The band gaps shown here were calculated for 17 crystals that contain hafnium with VASP 6.6.1 at the G0W0@PBE level. The geometries come from a prior relaxation with PBEsol. The mean atomic mass is not a calculated result. It follows from the chemical formula.

```
crystal	structure	band gap (eV)	mean atomic mass (u)
HfSi2GeO8	Cmm2	4.89	36.27
HfTi3O8	Cmmm	3.39	37.51
HfZn2SiO6	R3	5.37	43.33
HfZn2GeO6	R3	4.80	47.79
HfTiO4	P2_12_12	4.44	48.39
HfTiO4	Pc	4.69	48.39
HfTiO4	P-4m2	4.00	48.39
ZrHfTi2S8	Pm	1.16	51.83
HfGeO4	P-42_1m	4.31	52.52
MgHf2ZnO6	R3	6.18	54.27
ZrHfO4	P2_1	5.29	55.62
ZrHfO4	Cmmm	5.32	55.62
Hf2TiO6	P-3m1	3.41	55.65
ZrHf2SnO8	Pmm2	3.89	57.91
HfTiS4	P-4m2	0.95	59.10
CsHfTlF6	P3m1	8.81	69.97
HfO2	I4_1/amd	6.33	70.16
```

CsHfTlF6 has the largest band gap in the table (8.81 eV), and HfTiS4 has the smallest band gap (0.95 eV). Across these crystals, the mean atomic mass varies without a clear dependence on the band gap.